## Table of density of states near the Fermi level and work function for films with (110) faces

The table lists the density of states near the Fermi level and work function of 16 films with (110) faces, calculated with PBEsol in SIESTA. All calculations use structures relaxed earlier with PBE.

```
crystal       crystal structure    film  DOS within 0.2 eV of the Fermi level (states/eV per atom)  work function (eV)
Hf2NiRu(110)             P4/mmm   6.8 Å                                                       0.75               3.870
MnFeNi2(110)             P4/mmm   7.4 Å                                                       0.86               4.106
ScRu(110)             CsCl type   6.8 Å                                                       1.25               3.853
TiRu(110)             CsCl type   6.5 Å                                                       0.76               4.328
WSi2(110)                I4/mmm   9.1 Å                                                       0.50               4.351
AgAu(110)                P4/mmm   8.2 Å                                                       0.28               4.506
VNiPd(110)                 Imm2  10.8 Å                                                       1.02               4.680
NbW6(110)                  C2/m  13.2 Å                                                       0.62               4.342
CuSn4(110)                 Ccce   5.6 Å                                                       0.41               4.247
LiAl2Ni(110)            Heusler   8.3 Å                                                       0.39               3.425
MnNiSb(110)        half-Heusler   4.2 Å                                                       0.68               4.229
TiN(110)              rock salt  10.5 Å                                                       0.46               2.999
LuInAu2(110)            Heusler   9.8 Å                                                       0.55               3.952
MoSiGe(110)                I4mm   9.3 Å                                                       0.56               4.202
HfTiN2(110)              P4/mmm  11.1 Å                                                       0.39               2.428
TaNbC2(110)              P4/mmm  11.2 Å                                                       0.35               3.639
```

The work function shows no clear dependence on the density of states near the Fermi level in these data. Crystals that contain titanium (3 in the table) average 3.252 eV in work function, the remaining ones 4.108 eV.